Below are work function and density of states near the Fermi level for 14 sheets that contain tellurium. The values were computed with LDA, using GPAW. Before these calculations, all structures had been relaxed with rev-vdW-DF2.

```
crystal             form  work function (eV)  DOS within 0.2 eV of the Fermi level (states/eV per atom)
HfCrTe2S2       2 layers               5.453                                                      0.415
HfVTe2S2        2 layers               5.303                                                      0.679
Ni2SbTe2        3 layers               4.928                                                      0.535
FeTe            3 layers               4.417                                                      0.838
HfVTe4          2 layers               5.044                                                      0.591
PtTe            3 layers               4.816                                                      0.486
CoTe2           4 layers               5.020                                                      0.571
HfTaTe4     single layer               4.592                                                      0.548
Ti2W2Te7S   single layer               5.060                                                      0.610
TiMoTe4     single layer               5.292                                                      0.672
PtTeSe      single layer               5.165                                                      0.400
HfNbTe2Se2      2 layers               4.978                                                      0.559
CrTe2           3 layers               5.302                                                      0.610
Ta2Te       single layer               4.084                                                      0.752
```

The work function of HfCrTe2S2, 5.453 eV, is the largest in the table. That of Ta2Te, 4.084 eV, is the smallest. For these crystals, density of states near the Fermi level and work function are not related in any evident way.